### Computed band gaps for a set of crystals that contain oxygen

The table below lists the band gaps of 10 crystals that contain oxygen, calculated with LDA in GPAW 26.7.0. All structures were first relaxed with PBE and then used unchanged in the calculations. The mean atomic mass is derived from the formula alone and is included for reference.

| crystal | structure | mean atomic mass (u) | band gap (eV) |
|---|---|---|---|
| HfSi3O8 | Immm | 32.6 | 3.2 |
| Cd2As2O7 | C2/m | 44.2 | 1.4 |
| Zr2HfGeO8 | P1 | 46.8 | 3.8 |
| LiTaO3 | P4/mbm | 47.2 | 2.2 |
| Y2TaNbO8 | P-1 | 48.3 | 2.3 |
| LaLuSc2O6 | R32 | 50.0 | 3.6 |
| SnO2 | C2 | 50.2 | 2.1 |
| WO3 | P6/mmm | 58.0 | 0.5 |
| SrZnTeO | Cmcm | 74.1 | 1.2 |
| Sr6SnPbO2 | Fm-3m | 88.4 | 0.0 |

At 3.8 eV, the band gap of Zr2HfGeO8 is the largest in the set. At the other end, Sr6SnPbO2 has a band gap of 0.0 eV. There is a broad tendency for a higher mean atomic mass to go with a smaller band gap. The tendency does not hold for LaLuSc2O6 and Cd2As2O7. The mean atomic mass is 50.0 u for LaLuSc2O6 and 44.2 u for Cd2As2O7, while the band gap is 3.6 eV and 1.4 eV respectively, so the band gap of LaLuSc2O6 is larger. For Zr2HfGeO8, the mean atomic mass is 46.8 u and the band gap 3.8 eV. For LiTaO3, the figures are 47.2 u and 2.2 eV, so a similar mean atomic mass comes with a clearly different band gap.